We calculated electronic permittivity, mean nearest-neighbour distance and band gap for 8 crystals of space group C2/m. The method was PBEsol, and the program was VASP.

| crystal | electronic relative permittivity | mean nearest-neighbour distance (Å) | band gap (eV) |
|---|---|---|---|
| Sc2Si2O7 | 3.6 | 1.72 | 4.392 |
| V2ZnO6 | 6.3 | 1.75 | 2.132 |
| Y2Si2O7 | 3.3 | 1.75 | 4.824 |
| La2Si2O7 | 3.4 | 1.78 | 4.583 |
| TiSi3O8 | 4.6 | 1.79 | 1.705 |
| ZrW2O8 | 4.0 | 1.83 | 2.940 |
| Sr2BiSbO6 | 5.1 | 2.13 | 2.002 |
| Sr4SnPbO8 | 4.3 | 2.17 | 2.033 |

- Where the band gap is larger, the electronic permittivity is usually lower.
- One exception involves V2ZnO6 and TiSi3O8. Of the two, V2ZnO6 has the larger band gap, 2.132 eV to 1.705 eV. Its electronic permittivity, at 6.3, is higher than the 4.6 of TiSi3O8.
- The electronic permittivity ranges from 3.3 for Y2Si2O7 to 6.3 for V2ZnO6.
- Along Sc2Si2O7 3.6, Y2Si2O7 3.3, La2Si2O7 3.4, only one element changes, going down its group. The electronic permittivity rises at some steps and falls at others.